**Computed ionisation energy, mean nearest-neighbour distance, surface energy and electron affinity for films that contain bismuth**

For 12 films that contain bismuth, the ionisation energy, mean nearest-neighbour distance, surface energy and electron affinity were calculated with r2SCAN, using the unnamed plane-wave code, and are collected in the table.

```
crystal           crystal structure    film  ionisation energy (eV)  mean nearest-neighbour distance (Å)  surface energy (J/m²)  electron affinity (eV)
NaBiS2(11-20)                  R-3m   4.1 Å                   5.072                                2.572                   0.30                   2.427
BiVO4(101)                   I4_1/a   4.7 Å                   6.898                                1.773                   0.30                   3.411
Na3Bi(110)                    Fm-3m  13.4 Å                   3.526                                3.184                   0.41                   3.420
SrBiClO2(100)                  Cmcm   5.7 Å                   6.372                                2.368                   0.83                   3.514
CuBiTeO(100)                 P4/nmm   8.0 Å                   3.903                                2.323                   0.33                   3.628
KBiS2(10-10)                   R-3m   3.6 Å                   3.919                                2.695                   0.47                   3.895
Ga2BiSb(11-20)                  R3m  11.2 Å                   4.403                                2.670                   0.47                   4.080
CdSiBi2(110)                  I-42d  11.5 Å                   4.418                                2.723                   0.38                   4.140
AlInBiAs(11-20)                 R3m  15.6 Å                   4.733                                2.568                   0.49                   4.179
Li2NbBiO6(11-20)                R-3   7.8 Å                   7.358                                1.933                   1.17                   5.812
NaBiO3(11-20)                   R-3   8.4 Å                   7.187                                2.109                   1.02                   5.839
SrBi2O6(11-20)                P-31m   8.4 Å                   7.223                                2.104                   1.08                   5.975
```

The mean nearest-neighbour distance ranges from 1.773 Å for BiVO4(101) to 3.184 Å for Na3Bi(110). Where the mean nearest-neighbour distance is larger, the ionisation energy is usually lower. An exception is seen for NaBiS2(11-20) and CuBiTeO(100): NaBiS2(11-20) has the larger mean nearest-neighbour distance of the two (2.572 Å against 2.323 Å), yet its ionisation energy is higher (5.072 eV against 3.903 eV). Values of ionisation energy of 6.372 eV for SrBiClO2(100) and 3.903 eV for CuBiTeO(100) are found, despite nearly equal values of mean nearest-neighbour distance of 2.368 Å and 2.323 Å.